The distance to the site's neighbours and change in volume per atom of fluorine-doped crystals that contain oxygen

Listed below are 7 fluorine-doped crystals that contain oxygen together with their distance to the site's neighbours and change in volume per atom, as calculated with PET-OMat-S using UPET.

```
crystal   crystal structure                     defect  mean distance to neighbours (Å)  change in volume (%)
Zn2Sn3O8             P6_3mc  F-doped, cell of 26 atoms                             2.26                   1.0
Mg2ZnO3               P-3m1  F-doped, cell of 24 atoms                             2.27                   3.6
HfTiO4                I-4m2  F-doped, cell of 30 atoms                             2.22                   0.9
WMoO6                P4/nmm  F-doped, cell of 32 atoms                             2.10                   0.0
LiCuPO4                 P-1  F-doped, cell of 28 atoms                             1.64                   1.4
Zr3HfO8                Pmm2  F-doped, cell of 24 atoms                             2.23                   0.3
VS2O8                    R3  F-doped, cell of 33 atoms                             1.73                   3.5
```

Here the change in volume per atom varies without clear regard to the distance to the site's neighbours. The distance to the site's neighbours ranges from 1.64 Å for F-doped LiCuPO4 to 2.27 Å for F-doped Mg2ZnO3.